### Crystals that contain tungsten: elastic constant C33 and longitudinal speed of sound

Below are elastic constant C33 and longitudinal speed of sound of 10 crystals that contain tungsten. All values were calculated with MACE-MPA-0 in MACE.

```
crystal	structure	C33 (GPa)	longitudinal speed of sound (km/s)
Ta2WN3	P3	398	5.130
W3Mo5N8	P-6m2	915	7.873
TaWMo2C4	P3m1	725	7.070
TaCrWN3	P3m1	511	5.905
TiNi2W	P4/mmm	272	5.164
WC	WC type	943	7.260
CoPtW6	P4/mmm	315	4.319
TaVW2	P4/mmm	444	5.091
Nb2WCN2	P-6m2	567	6.505
HfTiWC	P-6m2	288	4.698
```

Of all entries, W3Mo5N8 has the highest longitudinal speed of sound, 7.873 km/s, and CoPtW6 the lowest longitudinal speed of sound, 4.319 km/s. On the whole, longitudinal speed of sound follows elastic constant C33: the higher the elastic constant C33, the higher the longitudinal speed of sound, with exceptions. One exception: the elastic constant C33 of CoPtW6 is higher than that of TiNi2W, 315 GPa against 272 GPa, yet its longitudinal speed of sound, 4.319 km/s, is lower than 5.164 km/s.

These results do not tell whether every crystal here can be made, and some exist only on paper.